The volume per atom, density of states near the Fermi level and formation energy of 12 crystals that contain tantalum are given below. These values come from calculations with rSCAN in VASP 6.6.1.

```
crystal,structure,volume per atom (Å³),DOS within 0.2 eV of the Fermi level (states/eV per atom),formation energy (eV/atom)
TaCrC2,P4/mmm,10.3,0.212,-0.3500
TaC,rock salt,11.1,0.302,-0.7429
Ta2NbC3,P-3m1,11.2,0.314,-0.7045
TaMoN2,P6_3/mmc,10.4,0.316,-0.8163
Ta2W3N5,P-6m2,10.4,0.338,-0.6683
TaW2,I4/mmm,16.4,0.369,-0.1161
TiTa2N3,I4/mmm,10.3,0.420,-1.3671
TaNbMo2,P4/mmm,16.6,0.592,-0.1682
TaNbNi2,P4/mmm,14.0,0.945,-0.1310
Ta6AlSb,Pm-3,17.9,1.104,-0.1452
HfTa,P-3m1,20.1,1.389,0.2590
TaNb,CsCl type,18.1,1.427,0.0074
```

Split the table into two groups. The 3 crystals that contain nitrogen have a mean volume per atom of 10.4 Å³. The others have a mean of 15.1 Å³. Compare any two crystals in the table. In most cases, the one with the higher formation energy also has the larger volume per atom.

An exception to the trend: TaCrC2 has a higher formation energy than TaC (-0.3500 eV/atom against -0.7429 eV/atom), but a smaller volume per atom (10.3 Å³ against 11.1 Å³). Likewise, TaW2 does not follow the tendency when set beside Ta6AlSb. Its formation energy of -0.1161 eV/atom is higher than the -0.1452 eV/atom of Ta6AlSb. Its volume per atom of 16.4 Å³ is nevertheless smaller than the 17.9 Å³ of Ta6AlSb.